Below you will find 8 crystals of space group R-3c that contain oxygen. Their volume per atom, minimum direct gap, maximum zone-centre phonon frequency without LO shift and lattice parameter c were computed with PBEsol in the unnamed plane-wave code.

| crystal | volume per atom (Å³) | minimum direct gap (eV) | max. phonon at Γ, no LO shift (cm⁻¹) | c (Å) |
|---|---|---|---|---|
| LiBiO3 | 11.95 | 0.823 | 621.83 | 14.2183 |
| In2O3 | 12.75 | 1.166 | 588.60 | 14.5358 |
| TeO3 | 11.68 | 1.403 | 787.05 | 13.1287 |
| ScBiO3 | 12.92 | 2.071 | 672.19 | 13.6617 |
| LaAlO3 | 10.79 | 3.968 | 752.30 | 13.0482 |
| SrHfO3 | 13.53 | 4.068 | 811.74 | 14.0402 |
| MgCO3 | 9.31 | 5.657 | 1443.75 | 14.9321 |
| AlBO3 | 7.94 | 5.920 | 1250.43 | 13.7383 |

If you compare pairs of crystals, the one with the larger minimum direct gap mostly also has the higher maximum zone-centre phonon frequency without LO shift. The tendency does not hold for In2O3 and LiBiO3. The minimum direct gap of In2O3 is 1.166 eV and that of LiBiO3 is 0.823 eV, but the maximum zone-centre phonon frequency without LO shift of In2O3 (588.60 cm⁻¹) is lower than that of LiBiO3 (621.83 cm⁻¹).